## Calculated maximum atomic spin moment and lattice parameter a for a set of crystals with the spinel structure that contain oxygen

For 8 crystals with the spinel structure that contain oxygen, the maximum atomic spin moment and lattice parameter a were computed with r2SCAN in VASP. The table shows them.

```
crystal  max. spin moment of an atom (μB)  a (Å)
TiCu2O4                              0.65   8.38
ZnCu2O4                              0.95   8.28
NiRh2O4                              1.48   8.49
Ti2CoO4                              2.44   8.46
Co2GeO4                              2.67   8.27
ZnCr2O4                              2.90   8.35
FeRh2O4                              3.57   8.54
MnAl2O4                              4.44   8.19
```

Sorting by maximum atomic spin moment does not sort the lattice parameter a in any recognizable way. FeRh2O4 has the largest lattice parameter a in the table (8.54 Å). The smallest lattice parameter a belongs to MnAl2O4 (8.19 Å).